### Calculated band gap and ionisation energy of films with (001) faces

Given below are band gap and ionisation energy of 7 films with (001) faces, as calculated with PBE using GPAW.

```
crystal          crystal structure                     film  band gap (eV)  ionisation energy (eV)
Si2Ge(001)                    C2/c         16.2 Å, H-capped          0.627                    4.42
CaMg2ZnO4(001)                   –   9 Å, Ca at the surface          1.231                    2.59
KSbS2(001)                    C2/c                    8.9 Å          1.476                    4.68
Ge(001)                   P4_32_12          5.3 Å, H-capped          1.776                    5.22
MgTa2O6(001)              P4_2/mnm                    9.3 Å          2.649                    7.57
SrCO3(001)                    Pnma                    4.3 Å          3.647                    4.93
Sr2Ca3Br10(001)                  –  11 Å, Sr at the surface          4.081                    6.01
```

A tendency is seen: as the ionisation energy rises, the band gap mostly rises with it. Compare Si2Ge(001) (ionisation energy 4.42 eV, band gap 0.627 eV) with CaMg2ZnO4(001) (ionisation energy 2.59 eV, band gap 1.231 eV). Si2Ge(001) has the higher ionisation energy, yet the smaller band gap.